The table lists the mean nearest-neighbour distance, maximum atomic spin moment and Fermi velocity of 6 crystals that contain manganese, calculated with PBEsol in SIESTA 5.4.2.

```
crystal	structure	mean nearest-neighbour distance (Å)	max. spin moment of an atom (μB)	mean Fermi velocity (×10⁵ m/s)
MnCoNi2	P3m1	2.403	1.1	2.436
Mn3Ge	Cu3Au type	2.550	1.7	1.849
MnFe	CsCl type	2.405	1.8	3.322
MnFe2Co	Cmmm	2.414	2.4	2.449
MnZn3	Cmmm	2.628	2.7	3.963
MnNi2Sn	Heusler	2.594	3.4	4.549
```

As a tendency, the maximum atomic spin moment increases with the Fermi velocity, so crystals with a higher Fermi velocity mostly show a larger maximum atomic spin moment. MnCoNi2 and Mn3Ge break the pattern. The Fermi velocity is 2.436 ×10⁵ m/s for MnCoNi2 and 1.849 ×10⁵ m/s for Mn3Ge, yet the maximum atomic spin moment of MnCoNi2, 1.1 μB, is smaller than the 1.7 μB of Mn3Ge.